**Table of density of states near the Fermi level, distance to the site's neighbours and change in volume per atom for point defects in crystals that contain vanadium**

The table lists the density of states near the Fermi level, distance to the site's neighbours and change in volume per atom of 10 point defects in crystals that contain vanadium, as calculated with PBEsol in VASP 6.6.1.

```
crystal  crystal structure                                             defect  DOS within 0.4 eV of the Fermi level (states/eV per atom)  mean distance to neighbours (Å)  change in volume (%)
VPbO3                 P4mm                                            16.7% N                                                        0.4                            1.656                −5.523
VC               rock salt                          N-doped, cell of 32 atoms                                                        0.5                            2.108                −0.125
Ta2VC3              I4/mmm                                             25% Sc                                                        0.4                            2.200                 0.427
Ti2VPt             Heusler                         Ag-doped, cell of 32 atoms                                                        1.0                            2.718                 0.646
VPd3                I4/mmm                                              20% W                                                        0.8                            2.717                 0.889
VFeN2                P-4m2                          W-doped, cell of 32 atoms                                                        0.8                            1.950                 1.095
VNi2                  Immm  11.1% Nb, −0.5% biaxial strain in the (100) plane                                                        0.8                            2.541                 1.255
V2H               I4_1/amd                                            12.5% N                                                        0.6                            1.897                 1.389
NbVCO                  R3m                                            14.3% P                                                        0.5                            2.388                 3.547
VN               NiAs type                                            12.5% S                                                        0.5                            2.198                 6.577
```

The change in volume per atom ranges from −5.523 % for VPbO3 with 16.7% N to 6.577 % for VN with 12.5% S. No consistent connection is found here between density of states near the Fermi level and change in volume per atom.